The table lists the formation energy, volume per atom and density of 10 crystals of space group P-62m, calculated with PBEsol in VASP 6.6.1. The mean atomic mass in the table is fixed by the formula of each crystal, so no calculation is needed for it.

| crystal | mean atomic mass (u) | formation energy (eV/atom) | volume per atom (Å³) | density (g/cm³) |
|---|---|---|---|---|
| GaAg2 | 95.2 | −0.08 | 16.3 | 9.72 |
| VGaP | 50.5 | −0.29 | 13.5 | 6.20 |
| YZnSi | 60.8 | −0.58 | 18.6 | 5.44 |
| CaHgSb | 120.8 | −0.61 | 27.1 | 7.40 |
| LuAgSi | 103.6 | −0.63 | 18.3 | 9.38 |
| Zr3Co3SiGe2 | 69.3 | −0.79 | 14.8 | 7.79 |
| Zr3Pd4Si2 | 83.9 | −0.89 | 16.6 | 8.42 |
| Hf2P | 129.3 | −1.01 | 17.4 | 12.37 |
| Zr2P | 71.1 | −1.14 | 18.1 | 6.52 |
| Ti2P | 42.2 | −1.16 | 14.3 | 4.89 |

- The highest formation energy belongs to GaAg2, at −0.08 eV/atom. The lowest formation energy belongs to Ti2P, at −1.16 eV/atom.
- Sorting the crystals by density leaves the formation energy without any clear order, so the two appear unrelated in this set.
- Among the crystals, 3 contain zirconium. Their mean formation energy is −0.94 eV/atom, while the other crystals have a mean of −0.62 eV/atom.
- Going down the group in the series Ti2P −1.16 eV/atom, Zr2P −1.14 eV/atom, Hf2P −1.01 eV/atom, the formation energy rises without interruption.